### Maximum atomic spin moment and gap between filled and empty levels for point defects in crystals that contain manganese

For 7 point defects in crystals that contain manganese, the maximum atomic spin moment and gap between filled and empty levels were calculated with PBE+U in SIESTA 5.4.2. The values are given below. Relaxation of the structures had been done with PBE in advance.

```
crystal   crystal structure                                               defect  max. spin moment of an atom (μB)  gap between filled and empty levels (eV)
Mn3Zn2O8             P6_3mc                           Al-doped, cell of 26 atoms                              3.33                                      0.00
SrMn2O4              I4_1/a                           Zn-doped, cell of 28 atoms                              3.79                                      0.00
LiMnF3               P6_322                     F interstitial, cell of 31 atoms                              4.73                                      0.26
LiNbMnO4             P4_322                  Li-on-Mn antisite, cell of 28 atoms                              4.62                                      0.48
MnCoF4                 Cmm2                  Mn-on-Co antisite, cell of 24 atoms                              4.70                                      2.69
MnZnF4                 Cmmm  F vacancy (next to 2 Mn and 1 Zn), cell of 23 atoms                              4.73                                      0.81
Ti3MnO8              P6_3mc                            V-doped, cell of 24 atoms                              3.20                                      1.11
```

The gap between filled and empty levels is of no clear help in judging the maximum atomic spin moment for these crystals. A mean maximum atomic spin moment of 3.74 μB is found for the 4 crystals that contain oxygen, against 4.72 μB for the rest.